# Crystals of space group Cmmm that contain tin compared by maximum zone-centre phonon frequency without LO shift, lattice parameter c and lattice parameter b

Here 6 crystals of space group Cmmm that contain tin appear with their maximum zone-centre phonon frequency without LO shift, lattice parameter c and lattice parameter b, each computed with PBE using SIESTA.

```
crystal   max. phonon at Γ, no LO shift (cm⁻¹)   c (Å)  b (Å)
SnSiO4                                   798.8  3.0163   6.54
GeSnO4                                   730.1  3.1340   6.70
InAg2Sn                                  148.0  3.1981   8.70
ZrSnS4                                   365.0  3.8114   8.79
FeNi2Sn3                                 261.4  4.3201   9.46
FeIr2Sn3                                 217.4  4.5202   9.29
```

InAg2Sn shows the lowest maximum zone-centre phonon frequency without LO shift, 148.0 cm⁻¹, and SnSiO4 the highest, 798.8 cm⁻¹. The maximum zone-centre phonon frequency without LO shift and the lattice parameter c largely move in opposite directions. Compare FeNi2Sn3 with InAg2Sn: FeNi2Sn3 has the higher maximum zone-centre phonon frequency without LO shift (261.4 cm⁻¹ versus 148.0 cm⁻¹) but the larger lattice parameter c (4.3201 Å versus 3.1981 Å).